Density, volume per atom and Debye temperature of crystals that contain titanium

The table below has 10 crystals that contain titanium in it. The columns are density, volume per atom and Debye temperature. None of it is measured. It all comes from SevenNet-l3i5 runs in SevenNet 0.13.0.

| crystal | density (g/cm³) | volume per atom (Å³) | elastic Debye temperature (K) |
|---|---|---|---|
| HfTi3N4 (Pm-3m) | 7.681 | 10.219 | 643.1 |
| TiMo3CN3 (P3m1) | 7.895 | 10.247 | 568.9 |
| HfTiN2 (P4/mmm) | 9.804 | 10.771 | 551.8 |
| Ti3InN2 (P6_3/mmc) | 6.192 | 12.803 | 518.4 |
| Ba2TiRuO6 (P4/mmm) | 6.516 | 13.241 | 497.9 |
| Hf2TiNbO8 (Cmm2) | 7.119 | 12.163 | 493.0 |
| Ti2TaNbAl12 (Pmmm) | 4.508 | 15.964 | 374.1 |
| TiNbPb2O6 (R3m) | 8.139 | 13.286 | 362.4 |
| Zr2HfTiN2 (Pm) | 7.942 | 15.221 | 274.8 |
| Hf2TiO6 (C222) | 3.961 | 23.329 | 229.9 |

The Debye temperature and the volume per atom mostly pull in opposite directions. The crystals with the higher Debye temperature tend to have the smaller volume per atom. Here's an exception. The Debye temperature of Ti3InN2, 518.4 K, is higher than the 493.0 K of Hf2TiNbO8. Even so, the volume per atom of Ti3InN2 is larger: 12.803 Å³, where Hf2TiNbO8 has 12.163 Å³. Which crystal has the highest Debye temperature? That's HfTi3N4, at 643.1 K. The lowest belongs to Hf2TiO6, at 229.9 K.